For 15 crystals of space group R-3, we calculated effective electron mass and density with LDA as implemented in CP2K, and the results are collected below.

```
crystal    electron mass (mₑ)  density (g/cm³)
YScB2O6                   1.4              4.0
NaY2FeO6                  1.4              5.3
La2ZrZnO6                 1.3              6.9
Y2ScAlO6                  0.8              5.3
ZnCdC2O6                  0.7              4.9
SnPbBi2O6                 0.7              8.9
MgAg2C2O6                 0.6              5.1
IClO                      0.6              4.1
La2ZnSnO6                 0.5              7.4
MgGeS3                    0.4              3.5
AsI3                      0.4              5.4
Al3InO6                   0.4              4.9
CaPbO3                    0.3              7.1
MgGeO3                    0.3              5.0
ZnCd3Se8                  0.2              6.4
```

Sorting the table by effective electron mass does not bring the density into any clear order. If we split the table, the 3 crystals that contain yttrium average 1.2 mₑ in effective electron mass, the remaining ones 0.5 mₑ.